I used VASP with PBEsol to calculate the electron affinity and minimum direct gap for 12 films with (100) faces. The table gives the values I obtained.

| crystal | crystal structure | film | electron affinity (eV) | minimum direct gap (eV) |
|---|---|---|---|---|
| KNa2H3S3(100) | – | 11 Å, K at the surface | 1.106 | 2.957 |
| Na3VO4(100) | I-42m | 10.0 Å | 2.534 | 2.778 |
| Sr2Zn2SbAsF2(100) | – | 8 Å, Sb at the surface | 2.736 | 0.530 |
| BaPbH2Cl2(100) | – | 9 Å, Pb at the surface | 2.853 | 2.204 |
| LiBeAs(100) | P4/nmm | 14.9 Å | 2.997 | 1.492 |
| Mg2CdO3(100) | C2/m | 6.6 Å | 3.149 | 1.936 |
| MgGeN2(100) | Pna2_1 | 13.8 Å | 3.463 | 1.479 |
| Si5Ge(100) | I-4m2 | 7.8 Å, H-capped | 3.582 | 1.083 |
| AlGa2SbAs2(100) | Imm2 | 8.3 Å | 4.122 | 0.708 |
| Hg5SeS4(100) | I-4m2 | 4.2 Å | 4.290 | 1.145 |
| HgGeSe2(100) | Pmn2_1 | 7.8 Å | 5.013 | 0.469 |
| ScBS3(100) | I-4m2 | 6.8 Å | 5.931 | 0.205 |

When I compared the electron affinity with the minimum direct gap, a larger electron affinity was most of the time linked to a smaller minimum direct gap. I noticed at least one case that does not fit. With 3.463 eV, the electron affinity of MgGeN2(100) is larger than the 2.736 eV of Sr2Zn2SbAsF2(100), but the minimum direct gap of MgGeN2(100) is larger, at 1.479 eV against 0.530 eV. I found the largest minimum direct gap for KNa2H3S3(100), at 2.957 eV, while the smallest belongs to ScBS3(100), at 0.205 eV.